### Films that contain oxygen: electron affinity, ionisation energy and minimum direct gap

The table lists the electron affinity, ionisation energy and minimum direct gap of 13 films that contain oxygen, calculated with WC in GPAW 26.7.0. The geometries are those obtained from an earlier relaxation with PBEsol.

```
crystal        crystal structure                    film  electron affinity (eV)  ionisation energy (eV)  minimum direct gap (eV)
Zr3W2O10(110)                  –   7 Å, W at the surface                   4.786                     5.0                      0.3
GeSnO4(010)                 Cmmm                   9.8 Å                   6.253                     7.1                      0.9
InCu3O2(0001)               R-3m                   6.5 Å                   3.741                     4.8                      1.0
Ga2O3(100)                  C2/m                  11.9 Å                   5.133                     7.2                      2.1
TiO2(010)                   Pbca                  13.8 Å                   5.629                     7.8                      2.2
ZnO(001)               rock salt                   8.5 Å                   4.408                     5.2                      2.2
AgAsO2(001)                   C2                  18.9 Å                   2.927                     5.2                      2.4
ScAuO2(10-10)           P6_3/mmc                   5.6 Å                   3.000                     5.5                      2.5
ZrO2(110)                      –  7 Å, Zr at the surface                   2.893                     5.9                      3.1
SiO2(001)               P4_12_12                   8.8 Å                   4.346                     8.1                      3.8
Li2GeO3(100)              Cmc2_1                   9.6 Å                   2.301                     6.0                      3.8
YNbO4(001)                  P2/c                   5.3 Å                   3.163                     7.3                      4.1
KBrO3(11-20)                 R3m                   8.9 Å                   2.442                     6.6                      4.2
```

At the upper end of the range of electron affinity lies GeSnO4(010) with 6.253 eV. At the lower end lies Li2GeO3(100) with 2.301 eV. Crystals with a larger minimum direct gap tend to have a smaller electron affinity. Against this tendency, the electron affinity of SiO2(001) (4.346 eV) is larger than that of AgAsO2(001) (2.927 eV), even though the minimum direct gap of SiO2(001) (3.8 eV) is larger than that of AgAsO2(001) (2.4 eV).